Crystals of space group Imm2 and their density of states near the Fermi level and Fermi velocity

Listed here are 13 crystals of space group Imm2 with their density of states near the Fermi level and Fermi velocity, calculated with PBEsol in VASP 6.6.1.

<table>
<tr><th>crystal</th><th>DOS within 0.2 eV of the Fermi level (states/eV per atom)</th><th>mean Fermi velocity (×10⁵ m/s)</th></tr>
<tr><td>CoNiPt</td><td>0.953</td><td>3.225</td></tr>
<tr><td>FeCoPt</td><td>1.122</td><td>2.729</td></tr>
<tr><td>NaLiGe2</td><td>0.152</td><td>4.322</td></tr>
<tr><td>Hf2TaC</td><td>0.738</td><td>2.925</td></tr>
<tr><td>NiPtW</td><td>0.580</td><td>4.578</td></tr>
<tr><td>Hf2GeC</td><td>0.680</td><td>3.441</td></tr>
<tr><td>TaNbMo2</td><td>0.584</td><td>6.525</td></tr>
<tr><td>Mn3Pd</td><td>1.355</td><td>2.521</td></tr>
<tr><td>CrCoCu</td><td>0.965</td><td>2.445</td></tr>
<tr><td>CoAg3</td><td>1.021</td><td>2.631</td></tr>
<tr><td>Co2NiCu</td><td>1.093</td><td>2.565</td></tr>
<tr><td>NiCuRu</td><td>1.493</td><td>2.071</td></tr>
<tr><td>CoRu3</td><td>1.065</td><td>3.860</td></tr>
</table>

Crystals with a higher Fermi velocity mostly have a lower density of states near the Fermi level. Compare FeCoPt and CrCoCu. The Fermi velocity is 2.729 ×10⁵ m/s for FeCoPt and 2.445 ×10⁵ m/s for CrCoCu. The density of states near the Fermi level of FeCoPt, 1.122 states/eV per atom, is nevertheless higher than that of CrCoCu, 0.965 states/eV per atom. The density of states near the Fermi level is highest for NiCuRu and lowest for NaLiGe2. For the 3 crystals that contain copper, the mean density of states near the Fermi level is 1.184 states/eV per atom, against 0.825 states/eV per atom for the rest.